Crystals of three elements: transverse speed of sound and minimum direct gap

The table below lists the transverse speed of sound and minimum direct gap of 12 crystals of three elements, which we calculate with PBE in VASP.

| crystal | structure | transverse speed of sound (km/s) | minimum direct gap (eV) |
|---|---|---|---|
| Cs2HfCl6 | Fm-3m | 1.11 | 4.3 |
| Cd4TeSe3 | P-43m | 1.64 | 0.4 |
| LiInSe2 | I-42d | 1.80 | 1.6 |
| Zn2CdTe3 | P3m1 | 1.83 | 0.7 |
| Zn3Te2S | I-4m2 | 2.20 | 1.0 |
| RbCdF3 | cubic perovskite | 2.22 | 4.4 |
| KBiS2 | R-3m | 2.22 | 1.8 |
| Mg2PCl | P3m1 | 2.60 | 1.8 |
| Mg5ZnSe6 | Cmmm | 3.04 | 0.8 |
| Ga2AsP | R3m | 3.15 | 0.7 |
| GaBP2 | P3m1 | 4.62 | 1.0 |
| Sc2Ti2O7 | Fd-3m | 4.80 | 2.3 |

Comparing the transverse speed of sound with the minimum direct gap, we see no consistent pattern in this table.